**Band gaps of crystals that contain zinc**

The values in this table are calculated band gaps for 15 crystals that contain zinc, obtained with PBEsol0 as implemented in VASP. The crystal structures were relaxed beforehand with PBE. Unlike the other columns, the mean atomic mass follows directly from each formula.

| crystal | structure | mean atomic mass (u) | band gap (eV) |
|---|---|---|---|
| MgZnO2 | P3m1 | 30 | 3.989 |
| TiZnO3 | R3c | 32 | 5.240 |
| CaZnPt2F12 | P-1 | 45 | 5.144 |
| ZnCdPt2F12 | P-1 | 50 | 4.885 |
| Zn3CdS4 | P-43m | 55 | 3.395 |
| ZnHgPt2F12 | P-1 | 55 | 4.483 |
| MgZnSe2 | P3m1 | 62 | 3.161 |
| Zn2CdHgS4 | P-42m | 72 | 2.478 |
| ZnCdSeS | P3m1 | 72 | 2.311 |
| ZnCdSeS | R3m | 72 | 2.627 |
| ZnCdHg2S4 | P-42m | 88 | 1.863 |
| ZnHgSeS | R3m | 94 | 1.181 |
| ZnPbSeS | R3m | 96 | 2.313 |
| ZnGa2Te4 | I-4 | 102 | 2.316 |
| ZnIn2Te4 | I-4 | 115 | 2.061 |

Of all entries, TiZnO3 has the largest band gap (5.240 eV) and ZnHgSeS the smallest (1.181 eV). Where the mean atomic mass is higher, the band gap is mostly smaller. Compare ZnGa2Te4 and ZnCdHg2S4: the mean atomic mass is 102 u for ZnGa2Te4 and 88 u for ZnCdHg2S4, while the band gap is 2.316 eV and 1.863 eV. So the crystal with the higher mean atomic mass here has the larger band gap. Splitting the table gives a mean band gap of 4.837 eV for the 3 crystals that contain fluorine and 2.745 eV for all others.